**Fermi velocities of crystals of two elements**

For 12 crystals of two elements, the table gives the Fermi velocities that r2SCAN calculations in Quantum ESPRESSO yield. LDA provides the relaxed crystal structures that these calculations start from. Unlike the other columns, the mean atomic mass comes from the formula alone, not from the calculations.

| crystal | structure | mean Fermi velocity (×10⁵ m/s) | mean atomic mass (u) |
|---|---|---|---|
| BeAl | WC type | 12.142 | 18.0 |
| HfN | rock salt | 11.459 | 96.2 |
| CoSi2 | fluorite | 8.175 | 38.4 |
| WN | rock salt | 7.985 | 98.9 |
| TiN | rock salt | 7.853 | 30.9 |
| ZrRu | CsCl type | 7.457 | 96.1 |
| AlRu | CsCl type | 6.068 | 64.0 |
| WS3 | ReO3 type | 5.676 | 70.0 |
| VC | rock salt | 5.249 | 31.5 |
| VC | P6_3/mmc | 3.897 | 31.5 |
| VC | NiAs type | 3.056 | 31.5 |
| VC | WC type | 2.756 | 31.5 |

- Across the table, the mean atomic mass and the Fermi velocity vary without any evident connection.
- On average, the Fermi velocity is 3.739 ×10⁵ m/s for the 4 crystals that contain vanadium and 8.352 ×10⁵ m/s for the rest.
- The lowest Fermi velocity belongs to VC (WC type) (2.756 ×10⁵ m/s), the highest Fermi velocity to BeAl (12.142 ×10⁵ m/s).